The table below lists the band gap, formation energy, lattice parameter a and density of 15 crystals of space group I-42m that contain phosphorus, calculated with PBEsol in GPAW.

```
crystal    band gap (eV)  formation energy (eV/atom)  a (Å)  density (g/cm³)
TlAg2PS4           1.304                     −0.2643  6.556             5.53
NaAg2PS4           1.458                     −0.4420  6.075             3.80
In4As3P            0.000                     −0.2074  6.027             5.43
KAg2PS4            1.136                     −0.4971  6.507             3.93
In2CdGeP4          0.699                     −0.1583  5.793             4.72
In8As7P            0.000                     −0.2059  6.055             5.52
Al4SbAs2P          1.093                     −0.3729  5.752             3.60
AlIn3P4            1.183                     −0.3080  5.767             4.29
Al4Sb3P            0.995                     −0.2130  5.980             3.93
In4BiP3            0.000                     −0.1127  6.074             5.66
LiAg2PS4           1.582                     −0.4427  5.611             3.84
In4SbAsP2          0.000                     −0.1567  6.074             5.31
In4SbP3            0.208                     −0.1634  6.027             5.13
KNa2PS4            2.450                     −0.9425  7.027             2.07
Al4Sb2AsP          0.621                     −0.2682  5.859             3.77
```

The density and the formation energy tend to rise together: where the density is higher, the formation energy is usually higher too. Compare TlAg2PS4 and In2CdGeP4: the density is 5.53 g/cm³ for TlAg2PS4 and 4.72 g/cm³ for In2CdGeP4, so TlAg2PS4 has the higher density. Its formation energy, however, is lower: −0.2643 eV/atom against −0.1583 eV/atom. The tendency fails for KAg2PS4 and Al4Sb2AsP too. Although the density of KAg2PS4, 3.93 g/cm³, is higher than that of Al4Sb2AsP, 3.77 g/cm³, the formation energy of KAg2PS4, −0.4971 eV/atom, is lower than that of Al4Sb2AsP, −0.2682 eV/atom. At one end of the density range stands In4BiP3 with 5.66 g/cm³. At the other end stands KNa2PS4 with 2.07 g/cm³.